The data set covers 6 tellurium vacancies. For each crystal it gives gap between filled and empty levels and defect formation energy, calculated with LDA using VASP 6.6.1.

```
crystal	crystal structure	defect	gap between filled and empty levels (eV)	defect formation energy (eV)
BiSb3Te6	–	Te vacancy (site 3 of 6), sheet, cell of 19 atoms	0.0	1.8
SnTe	rock salt	Te vacancy, cell of 31 atoms	0.0	2.0
ScSnSbTe4	–	Te vacancy (next to 3 Sb), sheet, cell of 27 atoms	0.0	1.5
Sb4Te3S3	C2/m	Te vacancy (3-fold site), cell of 29 atoms	0.3	1.3
GeBiSbTe4	–	Te vacancy (next to 3 Bi and 3 Ge), sheet, cell of 27 atoms	0.4	1.6
Cd3TeS2	P3m1	Te vacancy, −3% biaxial strain in the (0001) plane, cell of 23 atoms	0.5	1.2
```

The gaps between filled and empty levels mostly run against the defect formation energies. A crystal with a higher defect formation energy usually has a smaller gap between filled and empty levels. Compare the Te vacancy in GeBiSbTe4 with the Te vacancy in ScSnSbTe4. The defect formation energy of the Te vacancy in GeBiSbTe4, 1.6 eV, is higher than the 1.5 eV of the Te vacancy in ScSnSbTe4. The gap between filled and empty levels of the Te vacancy in GeBiSbTe4, 0.4 eV, is larger than the 0.0 eV of the Te vacancy in ScSnSbTe4. This goes against the tendency.